**Films that contain oxygen: electron affinity and minimum direct gap**

The table below lists electron affinity and minimum direct gap for 8 films that contain oxygen. All values were calculated at the r2SCAN+D3(BJ)-ATM level with the unnamed code.

```
crystal        crystal structure    film  electron affinity (eV)  minimum direct gap (eV)
TaNbO5(010)               P2_1/m   9.6 Å                    3.91                      2.6
SrTiO3(100)               I4/mcm  11.1 Å                    3.61                      2.9
BiVO4(101)                I4_1/a  14.0 Å                    3.60                      2.7
KBrO3(11-20)                 R3m  14.8 Å                    2.34                      4.4
Mg3Zn2O5(110)             I4/mmm   8.5 Å                    2.26                      3.2
TaAlO4(001)                 C2/m   6.1 Å                    2.26                      4.9
La2O3(0001)                P-3m1  18.6 Å                    1.35                      4.4
Y2O3(11-20)                P-3m1  11.0 Å                    1.17                      3.3
```

The largest minimum direct gap in the table belongs to TaAlO4(001) (4.9 eV), the smallest to TaNbO5(010) (2.6 eV). The minimum direct gap and the electron affinity broadly move in opposite directions: a larger minimum direct gap usually comes with a smaller electron affinity. The tendency does not hold for TaAlO4(001) compared with Y2O3(11-20). With a larger minimum direct gap (4.9 eV, against 3.3 eV for Y2O3(11-20)), TaAlO4(001) has a larger electron affinity, 2.26 eV against 1.17 eV.